### Crystals that contain magnesium: calculated Young's modulus and elastic constant C11

Calculations with SevenNet at the SevenNet-0 level yielded the Young's modulus and elastic constant C11 reported below for 8 crystals that contain magnesium.

\begin{tabular}{lrrr}
\hline
crystal & structure & Young's modulus (GPa) & C11 (GPa) \\
\hline
MgZn5Cd2Te8 & P3m1 & 35.20 & 58 \\
Mg3TeSeS & P3m1 & 47.70 & 74 \\
Mg2SeS & P-4m2 & 49.49 & 79 \\
Mg2Zn3Se2S3 & R3m & 62.48 & 92 \\
Mg2GaCuS4 & I-42m & 64.80 & 82 \\
MgSc4ZnN4F4 & F-43m & 77.30 & 135 \\
Mg2ZrSiO6 & R3 & 201.17 & 309 \\
MgZrAl2O6 & P4/mmm & 270.25 & 387 \\
\hline
\end{tabular}

The Young's modulus and the elastic constant C11 tend to increase together, so that crystals whose Young's modulus is higher mostly show a higher elastic constant C11. This trend does not hold for every pair, however. Of Mg2GaCuS4 and Mg2Zn3Se2S3, Mg2GaCuS4 has the higher Young's modulus (64.80 GPa against 62.48 GPa), yet its elastic constant C11 (82 GPa) is lower than that of Mg2Zn3Se2S3 (92 GPa). The highest Young's modulus in the table is found for MgZrAl2O6, at 270.25 GPa, and the lowest for MgZn5Cd2Te8, at 35.20 GPa. The 4 crystals that contain sulfur have a mean Young's modulus of 56.12 GPa, while the remaining ones average 145.98 GPa.